**Table: mean nearest-neighbour distance and density for crystals of space group P3m1**

For 16 crystals of space group P3m1 I calculated the mean nearest-neighbour distance and density with PBE, using SIESTA 5.4.2, and the following table sets out the results. One column differs from the others: the mean atomic mass is given by the formula, not by the calculations.

| crystal | mean nearest-neighbour distance (Å) | mean atomic mass (u) | density (g/cm³) |
|---|---|---|---|
| Si7C5 | 1.8729 | 21.4 | 3.0 |
| Mg4SiSn3N8 | 1.9724 | 37.1 | 4.5 |
| Sc5BN6 | 1.9787 | 26.6 | 3.3 |
| MgZnCdO3 | 2.0469 | 41.7 | 5.0 |
| CaZnO2 | 2.0557 | 34.4 | 3.8 |
| Ga2In3AsN6 | 2.0573 | 53.6 | 6.0 |
| Ga3PN2 | 2.0613 | 44.7 | 5.0 |
| MgHg3O4 | 2.1498 | 86.3 | 8.6 |
| Al3AsPN | 2.1742 | 33.5 | 3.0 |
| HfTi2CN2 | 2.1766 | 52.4 | 8.2 |
| Si5Ge3 | 2.4093 | 44.8 | 3.4 |
| Mg2Zn3Hg3S8 | 2.4585 | 68.9 | 4.8 |
| Si5Sn3 | 2.5213 | 62.1 | 3.9 |
| InCuAu2Sb | 2.7668 | 138.8 | 10.9 |
| HgZnTe2 | 2.7721 | 130.3 | 6.3 |
| Ag2AuSn | 2.9391 | 132.9 | 11.0 |

Broadly, I see mean atomic mass and density rising and falling together here, in the sense that a higher mean atomic mass tends to come with a higher density. Not every pair fits. For Si5Sn3 and MgZnCdO3 the mean atomic mass is 62.1 u and 41.7 u, the density 3.9 g/cm³ and 5.0 g/cm³, so Si5Sn3 has the lower density in spite of its higher mean atomic mass. Why is Si5Sn3 the less dense one despite its heavier atoms? Its volume per atom of 26.29 Å³ exceeds the 13.92 Å³ of MgZnCdO3, and that outweighs the extra mass. Another exception I want to point out is Si5Ge3 against Mg4SiSn3N8: Si5Ge3 has the higher mean atomic mass (44.8 u versus 37.1 u), but its density of 3.4 g/cm³ is lower than the 4.5 g/cm³ of Mg4SiSn3N8. The heavier atoms of Si5Ge3 would suggest a higher density, but they occupy more room (21.92 Å³ per atom against 13.81 Å³ for Mg4SiSn3N8). That is what makes Si5Ge3 the less dense of the two. With 130.3 u and 132.9 u, HgZnTe2 and Ag2AuSn are almost equal in mean atomic mass. Their density, however, is 6.3 g/cm³ and 11.0 g/cm³.